Crystals of space group P3m1 that contain carbon and their volume per atom and density

Here are 14 crystals of space group P3m1 that contain carbon. The columns show volume per atom and density. These are calculated values. The method is MACE-MPA-0, and the program is MACE 0.3.16. The mean atomic mass is not a calculated result. It follows from the formula.

```
crystal    volume per atom (Å³)  mean atomic mass (u)  density (g/cm³)
TaSi2Ge2C                17.774                  65.7              6.1
Si4GeSnC2                17.283                  41.0              3.9
Ta2GeSnC2                16.828                  96.2              9.5
Ta4GeSnC4                15.633                  96.3             10.2
Zr3Hf3C4                 15.581                  85.7              9.1
TiVC                     11.934                  36.9              5.1
Si4SnC5                  11.645                  29.1              4.2
Zr3Mo3CN5                11.441                  53.6              7.8
Si7SnC8                  11.239                  25.7              3.8
TaSi5C6                  11.195                  32.8              4.9
Hf3Mo3CN5                11.150                  75.4             11.2
Ta2W2CN3                 10.394                  98.0             15.6
NbV2BC2                  10.048                  38.3              6.3
Ti3Mo3CN5                 9.973                  42.8              7.1
```

The top value of the density belongs to Ta2W2CN3: 15.6 g/cm³. The bottom value belongs to Si7SnC8: 3.8 g/cm³. There is a trend here. Where the density is higher, the mean atomic mass is mostly higher as well.

An exception is TiVC compared with Si4GeSnC2. Its density is higher: 5.1 g/cm³ versus 3.9 g/cm³. Its mean atomic mass is lower: 36.9 u versus 41.0 u. Density depends on two things: mean atomic mass and volume per atom. Si4GeSnC2 wins on mass, since its atoms are heavier. It loses on volume, at 17.283 Å³ against 11.934 Å³ for TiVC. The volume wins, so Si4GeSnC2 is less dense. The same kind of exception appears with Hf3Mo3CN5 and Ta2GeSnC2. Hf3Mo3CN5 has the higher density of the two. It has 11.2 g/cm³, and Ta2GeSnC2 has 9.5 g/cm³. The mean atomic mass of Hf3Mo3CN5 is nonetheless lower. Hf3Mo3CN5 has 75.4 u, and Ta2GeSnC2 has 96.2 u. Ta2GeSnC2 is the less dense crystal, although its atoms are heavier. The volume per atom settles it. It is 16.828 Å³ for Ta2GeSnC2 and 11.150 Å³ for Hf3Mo3CN5. Density equals mean atomic mass over volume per atom. The larger volume outweighs the larger mass. 5 of the crystals contain silicon. Their mean density is 4.6 g/cm³. For the others it is 9.1 g/cm³.